Results for crystals of space group R-3m: mean nearest-neighbour distance and elastic constant C33

This table contains mean nearest-neighbour distance and elastic constant C33 of 9 crystals of space group R-3m, computed at the SevenNet-l3i5 level with SevenNet 0.13.0.

| crystal | mean nearest-neighbour distance (Å) | C33 (GPa) |
|---|---|---|
| Ca6MgTl | 3.49 | 40.9 |
| AuHg2PtGe2 | 2.72 | 46.4 |
| SrCa3O4 | 2.46 | 182.4 |
| Nb3N2 | 2.20 | 294.0 |
| Zr4NbN5 | 2.28 | 360.2 |
| Zr2HfTi2N5 | 2.21 | 390.3 |
| TiMoN2 | 2.13 | 390.8 |
| Hf3TiC4 | 2.28 | 434.3 |
| NbAlO2 | 2.07 | 675.8 |

Of the listed crystals, Ca6MgTl has the largest mean nearest-neighbour distance, at 3.49 Å, and NbAlO2 the smallest, at 2.07 Å. Where the mean nearest-neighbour distance is larger, the elastic constant C33 is usually lower. One exception is given by Hf3TiC4 and Nb3N2, with values of mean nearest-neighbour distance of 2.28 Å and 2.20 Å and values of elastic constant C33 of 434.3 GPa and 294.0 GPa. Here the crystal with the larger mean nearest-neighbour distance, Hf3TiC4, has the higher elastic constant C33.